### Table of ionisation energy, minimum direct gap and electron affinity for films that contain oxygen

This report covers 8 films that contain oxygen. Their ionisation energy, minimum direct gap and electron affinity were obtained from PBE calculations carried out with VASP. Before these calculations, the structures had already been relaxed with PBEsol.

| crystal | crystal structure | film | ionisation energy (eV) | minimum direct gap (eV) | electron affinity (eV) |
|---|---|---|---|---|---|
| HfO2(100) | P4_2/nmc | 5.3 Å | 4.58 | 2.5 | 2.09 |
| TiO2(110) | I4_1/amd | 4.0 Å | 5.98 | 1.8 | 4.13 |
| Al2O3(100) | C2/m | 22.9 Å | 6.76 | 4.5 | 2.47 |
| SiO2(0001) | P3_121 | 16.4 Å | 8.36 | 3.9 | 4.51 |
| HfSiO4(110) | I4_1/amd | 7.0 Å | 7.84 | 4.3 | 3.53 |
| Al3GaO6(11-20) | R-3 | 4.8 Å | 6.86 | 3.0 | 3.95 |
| MgSiO3(100) | – | 12 Å, O at the surface | 7.70 | 4.8 | 3.10 |
| ZrO2(010) | P2_1/c | 7.8 Å | 3.63 | 2.0 | 1.62 |

A higher ionisation energy is usually found in the crystals with a larger electron affinity, although not in every case. Compare TiO2(110) with MgSiO3(100). Although TiO2(110) has a larger electron affinity (4.13 eV versus 3.10 eV), its ionisation energy is lower (5.98 eV versus 7.70 eV). Sorted from the largest electron affinity to the smallest electron affinity, the list starts with SiO2(0001) at 4.51 eV and ends with ZrO2(010) at 1.62 eV.